Crystals that contain arsenic: minimum direct gap, minimum optical phonon frequency and maximum zone-centre phonon frequency without LO shift

The minimum direct gap, minimum optical phonon frequency and maximum zone-centre phonon frequency without LO shift given here for 11 crystals that contain arsenic are computed values. They come from PBEsol calculations carried out with SIESTA 5.4.2.

| crystal | structure | minimum direct gap (eV) | min. optical phonon at Γ (cm⁻¹) | max. phonon at Γ, no LO shift (cm⁻¹) |
|---|---|---|---|---|
| AlInAs2 | P3m1 | 0.61 | 52 | 347.42 |
| TiCdAsP | R3m | 1.15 | 51 | 431.96 |
| Tl3AsO3 | R3m | 1.80 | 19 | 589.36 |
| NaAsPI | P4mm | 1.23 | 55 | 496.79 |
| Al3CuAs2Te2 | P-4m2 | 0.85 | 48 | 372.91 |
| Ba2TaAsO6 | Fm-3m | 2.34 | −90 | 781.48 |
| In2AsP | P-4m2 | 0.16 | 57 | 301.58 |
| TlAsS2 | R-3m | 0.31 | 53 | 258.22 |
| K2LiAs | P6_3/mmc | 0.55 | 55 | 279.26 |
| Al3As2P | P3m1 | 2.19 | 67 | 431.32 |
| Al2AsP | P-4m2 | 1.36 | 113 | 420.26 |

The minimum direct gap of Ba2TaAsO6 is the largest in this set, at 2.34 eV. At the other end, In2AsP has a minimum direct gap of 0.16 eV. In this table, minimum direct gap and maximum zone-centre phonon frequency without LO shift mostly rise together. A few crystals may depart from this. An example against the trend is Al3As2P. Its minimum direct gap of 2.19 eV exceeds the 1.23 eV of NaAsPI. Its maximum zone-centre phonon frequency without LO shift of 431.32 cm⁻¹ is nonetheless lower than that of NaAsPI, which is 496.79 cm⁻¹. In the table of phonon frequencies, imaginary frequencies are listed as negative numbers. Where such a value appears, the structure is not stable as given.